## Record of densities of states near the Fermi level for crystals that contain rhenium

For 14 crystals that contain rhenium, the densities of states near the Fermi level were calculated with PBE using FLEUR. The results are tabulated below. Before these runs, the structures had been relaxed using PBEsol. The mean atomic mass was added from the formula and did not come from the calculations.

\begin{tabular}{lrrr}
\hline
crystal & structure & mean atomic mass (u) & DOS within 0.2 eV of the Fermi level (states/eV per atom) \\
\hline
ReW4 & R-3m & 184.31 & 0.65 \\
Mn3Zn4Re & P4/mmm & 76.57 & 0.54 \\
AlCoNiRe & P4mm & 82.70 & 0.78 \\
ReMoO6 & P4/mmm & 47.27 & 0.16 \\
Re2W & P-3m1 & 185.42 & 0.87 \\
ZrHfRe2W2 & Imm2 & 168.30 & 0.64 \\
ReO3 & P6\_322 & 58.55 & 0.22 \\
OsRe3 & Pm-3n & 187.22 & 0.80 \\
MgTaZnRe & F-43m & 114.21 & 0.49 \\
Sr2TiReO6 & Fm-3m & 50.53 & 0.41 \\
Ga2Re & P6\_3/mmc & 108.55 & 0.34 \\
CoRe6Mo & P-6m2 & 159.02 & 0.84 \\
ScReC2 & P6\_3/mmc & 63.80 & 0.05 \\
TaReMoP3 & P-6 & 92.67 & 0.35 \\
\hline
\end{tabular}

Of the crystals in the table, Re2W had the highest density of states near the Fermi level (0.87 states/eV per atom) and ScReC2 the lowest density of states near the Fermi level (0.05 states/eV per atom). In most cases, a crystal with a higher density of states near the Fermi level also showed a higher mean atomic mass. Mn3Zn4Re and Ga2Re were one exception. Although Mn3Zn4Re had the higher density of states near the Fermi level (0.54 states/eV per atom, against 0.34 states/eV per atom for Ga2Re), its mean atomic mass of 76.57 u was lower than the 108.55 u of Ga2Re. Averaged over the 3 crystals that contain oxygen, the density of states near the Fermi level was 0.26 states/eV per atom, against 0.58 states/eV per atom for the rest.

Calculations like these do not tell whether a crystal can be made. Some of the crystals listed exist only on paper.